This table gives calculated values of the mean nearest-neighbour distance and Fermi velocity for 15 crystals of two elements, with every calculation done in ABINIT 10.8.3 at the PBE level.

| crystal | structure | mean nearest-neighbour distance (Å) | mean Fermi velocity (×10⁵ m/s) |
|---|---|---|---|
| Ti2Ge | R-3m | 2.5258 | 1.92 |
| TiAu | Pmma | 2.8373 | 3.08 |
| TaV | R-3m | 2.8123 | 3.57 |
| MoSi2 | fluorite | 2.5373 | 4.09 |
| TiGe | P4/nmm | 2.5787 | 4.29 |
| NbRu | P4/mmm | 2.7573 | 4.43 |
| CsRb | P4/mmm | 5.2499 | 4.55 |
| TaAl | P4/mmm | 2.8345 | 5.92 |
| SnC | rock salt | 2.4032 | 6.62 |
| CuPt | WC type | 2.6898 | 7.28 |
| NbMo | Cmmm | 2.7810 | 7.46 |
| Al2Pt | P4/mmm | 2.5902 | 8.17 |
| MgB2 | P6/mmm | 2.0181 | 8.33 |
| CdAu | NiAs type | 2.8214 | 11.26 |
| LiBi | P4/mmm | 3.1992 | 12.61 |

- There is no clear link between the mean nearest-neighbour distance and the Fermi velocity in the data collected here.
- The mean nearest-neighbour distance ranges from 2.0181 Å for MgB2, which has the smallest mean nearest-neighbour distance, up to 5.2499 Å for CsRb, which has the largest mean nearest-neighbour distance.
- TaAl and CdAu have nearly the same mean nearest-neighbour distance (2.8345 Å and 2.8214 Å), but their Fermi velocity differs clearly, being 5.92 ×10⁵ m/s for TaAl and 11.26 ×10⁵ m/s for CdAu.